Calculations with PET-OMAD-S+D3(BJ) in UPET gave the volume per atom and density shown here. The set covers 17 crystals of space group P3m1. Mean atomic mass is a property of the formula, not an output of the calculations.

```json
[
  {"crystal": "Si7GeC8", "mean atomic mass (u)": 22.8, "volume per atom (Å³)": 10.353, "density (g/cm³)": 3.662},
  {"crystal": "MgZnTe2", "mean atomic mass (u)": 86.2, "volume per atom (Å³)": 29.432, "density (g/cm³)": 4.864},
  {"crystal": "YAl2InN4", "mean atomic mass (u)": 39.2, "volume per atom (Å³)": 13.232, "density (g/cm³)": 4.921},
  {"crystal": "ZnBeCdSe3", "mean atomic mass (u)": 70.6, "volume per atom (Å³)": 21.575, "density (g/cm³)": 5.435},
  {"crystal": "SrGaGeH", "mean atomic mass (u)": 57.7, "volume per atom (Å³)": 17.630, "density (g/cm³)": 5.439},
  {"crystal": "Al2Ga3InN6", "mean atomic mass (u)": 38.5, "volume per atom (Å³)": 11.515, "density (g/cm³)": 5.552},
  {"crystal": "InAlN2", "mean atomic mass (u)": 42.5, "volume per atom (Å³)": 12.679, "density (g/cm³)": 5.560},
  {"crystal": "LiGa2AgO4", "mean atomic mass (u)": 39.8, "volume per atom (Å³)": 11.678, "density (g/cm³)": 5.657},
  {"crystal": "Zn6Te5Se", "mean atomic mass (u)": 92.4, "volume per atom (Å³)": 26.084, "density (g/cm³)": 5.885},
  {"crystal": "ScGaIn2N4", "mean atomic mass (u)": 50.0, "volume per atom (Å³)": 13.858, "density (g/cm³)": 5.996},
  {"crystal": "CdPbTeSe", "mean atomic mass (u)": 131.5, "volume per atom (Å³)": 35.717, "density (g/cm³)": 6.116},
  {"crystal": "HfSiC2", "mean atomic mass (u)": 57.6, "volume per atom (Å³)": 12.761, "density (g/cm³)": 7.502},
  {"crystal": "WMoTeS3", "mean atomic mass (u)": 83.9, "volume per atom (Å³)": 17.907, "density (g/cm³)": 7.783},
  {"crystal": "Bi2SbSe3", "mean atomic mass (u)": 129.4, "volume per atom (Å³)": 26.747, "density (g/cm³)": 8.036},
  {"crystal": "WMoTe2S2", "mean atomic mass (u)": 99.9, "volume per atom (Å³)": 19.380, "density (g/cm³)": 8.555},
  {"crystal": "W3MoSe6S2", "mean atomic mass (u)": 98.8, "volume per atom (Å³)": 18.173, "density (g/cm³)": 9.026},
  {"crystal": "WMoTeSe3", "mean atomic mass (u)": 107.4, "volume per atom (Å³)": 19.751, "density (g/cm³)": 9.028}
]
```

Of all entries, CdPbTeSe shows the largest volume per atom, 35.717 Å³. At the other end is Si7GeC8, with 10.353 Å³. In most cases, where the volume per atom is larger, the mean atomic mass is higher. Compare MgZnTe2 and WMoTeSe3. MgZnTe2 has the larger volume per atom, 29.432 Å³ against 19.751 Å³. Its mean atomic mass, 86.2 u, is still lower than the 107.4 u of WMoTeSe3. One more exception concerns ZnBeCdSe3 and W3MoSe6S2. The volume per atom is 21.575 Å³ for ZnBeCdSe3 and 18.173 Å³ for W3MoSe6S2, so it is larger for ZnBeCdSe3. The mean atomic mass is 70.6 u for ZnBeCdSe3 and 98.8 u for W3MoSe6S2. So ZnBeCdSe3 has the lower mean atomic mass here as well. The 6 crystals that contain tellurium have a mean volume per atom of 24.712 Å³. The rest average 15.473 Å³.

Calculations of this kind do not show whether all of these crystals can be made. Some of them exist only on paper.